**Maximum gap near the Fermi level, change in volume per atom, distance to the site's neighbours and maximum atomic spin moment of point defects in crystals that contain oxygen from calculation**

Calculated maximum gap near the Fermi level, change in volume per atom, distance to the site's neighbours and maximum atomic spin moment of 10 point defects in crystals that contain oxygen are collected in the table. All values were obtained with PBEsol in VASP 6.6.1.

| crystal | crystal structure | defect | max. gap near the Fermi level (eV) | change in volume (%) | mean distance to neighbours (Å) | max. spin moment of an atom (μB) |
|---|---|---|---|---|---|---|
| MgZnMo2O8 | P2 | V-doped, cell of 24 atoms | 2.208 | −1.4 | 1.7843 | 0.159 |
| Ta3SbO10 | Pm | Ti-doped, cell of 28 atoms | 1.583 | 2.5 | 1.8818 | 0.212 |
| BaSrTi2O6 | R3m | Fe-doped, cell of 30 atoms | 0.665 | −2.6 | 1.9081 | 1.662 |
| SiO2 | I-4m2 | 10% Ag | 3.614 | 0.1 | 1.9562 | 0.139 |
| MnWO4 | P2/c | Mo-doped, cell of 24 atoms | 0.219 | −0.8 | 1.9584 | 4.273 |
| Al3GaO6 | R3 | W-doped, cell of 40 atoms | 3.563 | 2.6 | 2.0735 | 2.169 |
| SnO2 | P1 | 6.25% N | 1.027 | 0.4 | 2.0792 | 0.611 |
| MgTiB2O6 | R-3 | Bi-doped, cell of 40 atoms | 1.430 | 4.4 | 2.2132 | 0.194 |
| Zr3HfO8 | P-4m2 | 16.7% Y | 4.113 | 1.9 | 2.2508 | 0.088 |
| Ga2TeSO | Imm2 | As-doped, cell of 30 atoms | 0.928 | −1.0 | 2.4371 | 0.343 |

Where the maximum atomic spin moment is larger, the maximum gap near the Fermi level is usually smaller. Compared with Bi-doped MgTiB2O6, W-doped Al3GaO6 has a larger maximum atomic spin moment (2.169 μB against 0.194 μB) but a larger maximum gap near the Fermi level (3.563 eV against 1.430 eV), contrary to the trend.